# Calculated elastic constant C11 and maximum zone-centre phonon frequency without LO shift for crystals that contain silicon

Here we have 16 crystals that contain silicon, and for each one the elastic constant C11 and maximum zone-centre phonon frequency without LO shift were calculated with LDA, using the unnamed code.

```json
[
  {"crystal": "Si2Pb3C (I-4m2)", "C11 (GPa)": 94.98, "max. phonon at Γ, no LO shift (cm⁻¹)": 426.68},
  {"crystal": "Si2Sn3C (I-4m2)", "C11 (GPa)": 136.97, "max. phonon at Γ, no LO shift (cm⁻¹)": 469.97},
  {"crystal": "Si3Sn (P-4m2)", "C11 (GPa)": 148.88, "max. phonon at Γ, no LO shift (cm⁻¹)": 458.52},
  {"crystal": "YNbSiGeS8 (I-4m2)", "C11 (GPa)": 150.85, "max. phonon at Γ, no LO shift (cm⁻¹)": 599.46},
  {"crystal": "Si3Ge (P-4m2)", "C11 (GPa)": 179.96, "max. phonon at Γ, no LO shift (cm⁻¹)": 490.88},
  {"crystal": "CaSiF6 (Fm-3m)", "C11 (GPa)": 204.60, "max. phonon at Γ, no LO shift (cm⁻¹)": 726.81},
  {"crystal": "NiPdSi (half-Heusler)", "C11 (GPa)": 207.39, "max. phonon at Γ, no LO shift (cm⁻¹)": 299.89},
  {"crystal": "Si3GeSnC3 (P3m1)", "C11 (GPa)": 229.56, "max. phonon at Γ, no LO shift (cm⁻¹)": 821.18},
  {"crystal": "SiSn3C4 (P-43m)", "C11 (GPa)": 256.51, "max. phonon at Γ, no LO shift (cm⁻¹)": 706.09},
  {"crystal": "Ti2Pt2SiGe (P-4m2)", "C11 (GPa)": 292.26, "max. phonon at Γ, no LO shift (cm⁻¹)": 345.30},
  {"crystal": "Zr5Si2C3 (R-3m)", "C11 (GPa)": 323.35, "max. phonon at Γ, no LO shift (cm⁻¹)": 619.81},
  {"crystal": "Si3SnC4 (P-43m)", "C11 (GPa)": 345.49, "max. phonon at Γ, no LO shift (cm⁻¹)": 800.72},
  {"crystal": "NbSiC2 (P6_3mc)", "C11 (GPa)": 373.67, "max. phonon at Γ, no LO shift (cm⁻¹)": 717.84},
  {"crystal": "YNbSiGeO8 (I-4m2)", "C11 (GPa)": 397.48, "max. phonon at Γ, no LO shift (cm⁻¹)": 1045.22},
  {"crystal": "ScNbSiGeO8 (I-4m2)", "C11 (GPa)": 398.16, "max. phonon at Γ, no LO shift (cm⁻¹)": 1022.42},
  {"crystal": "LuNbSiGeO8 (I-4m2)", "C11 (GPa)": 406.08, "max. phonon at Γ, no LO shift (cm⁻¹)": 1045.48}
]
```

Of all the crystals here, the elastic constant C11 is highest for LuNbSiGeO8 (406.08 GPa) and lowest for Si2Pb3C (94.98 GPa). Looking across the table, a higher elastic constant C11 tends to come with a higher maximum zone-centre phonon frequency without LO shift. Compare Ti2Pt2SiGe with YNbSiGeS8. The elastic constant C11 is higher for Ti2Pt2SiGe (292.26 GPa against 150.85 GPa), but the maximum zone-centre phonon frequency without LO shift of Ti2Pt2SiGe is lower (345.30 cm⁻¹ against 599.46 cm⁻¹). CaSiF6 and NiPdSi have nearly the same elastic constant C11, 204.60 GPa and 207.39 GPa, yet their maximum zone-centre phonon frequencies without LO shift are clearly apart, at 726.81 cm⁻¹ and 299.89 cm⁻¹. The 3 crystals that contain oxygen have a mean elastic constant C11 of 400.57 GPa, while the others average 226.50 GPa.